This page collects 11 crystals of space group P4/mmm together with their Fermi velocity and density of states near the Fermi level, which we calculated with LDA using FLEUR. The geometries were taken from an earlier relaxation with PBEsol. The mean atomic mass in the table was not calculated but simply worked out from each formula.

| crystal | mean Fermi velocity (×10⁵ m/s) | DOS within 0.2 eV of the Fermi level (states/eV per atom) | mean atomic mass (u) |
|---|---|---|---|
| TaNbW2 | 7.7 | 0.61 | 160.38 |
| AuSn | 12.0 | 0.43 | 157.84 |
| PtWMo2 | 6.1 | 0.81 | 142.71 |
| AuPd2Sn | 4.4 | 0.64 | 132.13 |
| TaGa | 6.2 | 0.43 | 125.34 |
| TiTaRu2 | 3.5 | 0.78 | 107.74 |
| NbRu2Mo | 5.1 | 1.14 | 97.75 |
| NiRu | 3.9 | 1.32 | 79.88 |
| VAl2Ge | 3.3 | 0.77 | 44.38 |
| SrCrO2 | 2.1 | 0.87 | 42.90 |
| ZrVN2 | 4.4 | 0.77 | 42.55 |

- Crystals with a higher mean atomic mass mostly have a higher Fermi velocity as well, although the trend is not strict.
- The tendency does not hold for TiTaRu2 and ZrVN2. Although the mean atomic mass of TiTaRu2 is higher (107.74 u against 42.55 u), its Fermi velocity is lower than that of ZrVN2 (3.5 ×10⁵ m/s against 4.4 ×10⁵ m/s).
- Of all the crystals in the table, AuSn has the highest Fermi velocity at 12.0 ×10⁵ m/s, while SrCrO2 has the lowest at 2.1 ×10⁵ m/s.